We calculate the density and mean nearest-neighbour distance of 11 elemental crystals with MS2 in VASP, and the following table reports the results.

```
crystal,structure,density (g/cm³),mean nearest-neighbour distance (Å)
La,hcp,6.4,3.6939
Hg,P6/mmm,13.9,3.0273
Ag,fcc,10.7,2.8753
Te,P3_121,6.5,2.8688
Au,hcp,19.3,2.8547
Sn,diamond,5.7,2.8246
Ru,hcp,12.5,2.6420
Ge,P6_3/mmc,5.3,2.4583
Ge,diamond,5.3,2.4470
Si,diamond,2.3,2.3502
C,diamond,3.6,1.5389
```

La shows the largest mean nearest-neighbour distance in the table (3.6939 Å), while C shows the smallest (1.5389 Å). Crystals with a higher density mostly have a larger mean nearest-neighbour distance as well. Au and La depart from the trend. With a density of 19.3 g/cm³, Au exceeds La (6.4 g/cm³), yet the mean nearest-neighbour distance of Au, 2.8547 Å, is smaller than that of La, 3.6939 Å.